### Effective hole mass, volume per atom and effective electron mass of crystals that contain strontium

The data set contains 8 crystals that contain strontium. For each, the effective hole mass, volume per atom and effective electron mass were calculated with PBEsol, using the unnamed code.

| crystal | hole mass (mₑ) | volume per atom (Å³) | electron mass (mₑ) |
|---|---|---|---|
| Cs3SrPb2Cl9 (P-3m1) | 0.5 | 35.52 | 0.47 |
| Sr2Ca2Bi2O (Imm2) | 0.2 | 28.57 | 0.20 |
| Sr2Ca2As2O (Imm2) | 0.3 | 24.50 | 0.25 |
| SrAlGaS4 (P4/nbm) | 0.9 | 22.90 | 0.37 |
| BaSrZn2S2O2 (Amm2) | 0.6 | 18.00 | 0.42 |
| Ba3SrO8 (Immm) | 2.7 | 15.47 | 0.60 |
| Sr2SiGeN4 (I-4) | 1.3 | 13.56 | 0.32 |
| SrSc2ZrO6 (R32) | 0.8 | 12.47 | 0.69 |

Of the crystals listed, Cs3SrPb2Cl9 has the largest volume per atom (35.52 Å³) and SrSc2ZrO6 the smallest (12.47 Å³). Across the table, the effective hole mass mostly falls as the volume per atom rises, though not in every case. Ba3SrO8 and SrSc2ZrO6 run against the tendency: with a volume per atom of 15.47 Å³ against 12.47 Å³, Ba3SrO8 has the larger volume per atom, whereas its effective hole mass, 2.7 mₑ against 0.8 mₑ, is larger.